A table of density of states near the Fermi level and work function for films with (010) faces

In the table that follows, each of 14 films with (010) faces is listed with its density of states near the Fermi level and work function, as calculated in VASP with LDA. We start from structures that had already been relaxed with r2SCAN.

```
crystal        crystal structure    film  DOS within 0.2 eV of the Fermi level (states/eV per atom)  work function (eV)
ReW3(010)                   Immm   8.9 Å                                                        1.0                5.21
Cu2GeSe3(010)               Imm2  11.7 Å                                                        0.1                4.99
MoP2(010)                 Cmc2_1  22.3 Å                                                        0.2                4.99
MoAsP(010)                Cmc2_1  17.2 Å                                                        0.3                4.97
CoPtSiGe(010)             Pmc2_1  12.1 Å                                                        0.4                4.97
Cu2SnTe3(010)               Imm2   6.4 Å                                                        0.2                4.93
TiGe2(010)                  Fddd   4.3 Å                                                        0.8                4.90
NiSb2(010)                  Pnnm  15.7 Å                                                        0.5                4.69
Ni3Sn3Bi(010)                 Cm  10.2 Å                                                        0.6                4.66
Pd2SiGe(010)              Pmc2_1  12.3 Å                                                        0.4                4.65
TiSiGe(010)                 Fdd2  10.8 Å                                                        0.7                4.20
HfTi2CN2(010)               Imm2   6.5 Å                                                        0.4                3.41
Zr2NbCN2(010)               Imm2   9.1 Å                                                        0.4                3.09
Zr2HfN3(010)                Immm   9.1 Å                                                        0.4                2.48
```

If we compare the work function with the density of states near the Fermi level, no clear pattern emerges from these crystals. Averaging the work function over the 3 crystals that contain nitrogen gives 2.99 eV, compared with 4.83 eV for the rest. A similar work function does not guarantee a similar density of states near the Fermi level. For MoP2(010) and TiGe2(010) the work function is 4.99 eV and 4.90 eV, but the density of states near the Fermi level is 0.2 states/eV per atom and 0.8 states/eV per atom. The work function is largest for ReW3(010), at 5.21 eV, and smallest for Zr2HfN3(010), at 2.48 eV.